Below are minimum direct gaps for 16 crystals that contain indium. The values were computed with PBE+D3, using SIESTA. The calculations use structures relaxed earlier with PBE. The mean atomic mass is not a calculated result. It follows from the formula.

```
crystal              mean atomic mass (u)  minimum direct gap (eV)
AlGaIn2O6 (R3)                      42.23                     1.93
Cs2InCuBr6 (I4/mmm)                 92.36                     1.03
In2Si2O7 (C2/m)                     36.16                     2.58
InB2P3 (R3)                         38.23                     0.76
Al2InN3 (P3m1)                      35.13                     1.25
AlGaInAs3 (Cm)                      72.72                     0.44
AlGaIn2S6 (Cm)                      51.87                     1.33
GaIn2P3 (I-4m2)                     65.38                     0.74
GaIn3O6 (R3)                        51.02                     1.19
In2O3 (R-3c)                        55.53                     0.99
AlInO3 (Cc)                         37.96                     2.22
Al3InO6 (R3)                        29.18                     3.59
Ga3In4P7 (R3m)                      63.23                     0.61
AlIn4P5 (Imm2)                      64.11                     0.96
AlInP2 (R3m)                        50.94                     1.59
AlInAs2 (R3m)                       72.91                     0.49
```

As a tendency, minimum direct gap is smaller in crystals whose mean atomic mass is higher. The tendency does not hold for Cs2InCuBr6 and Ga3In4P7. Although the mean atomic mass of Cs2InCuBr6 (92.36 u) is higher than that of Ga3In4P7 (63.23 u), its minimum direct gap (1.03 eV) is larger than that of Ga3In4P7 (0.61 eV).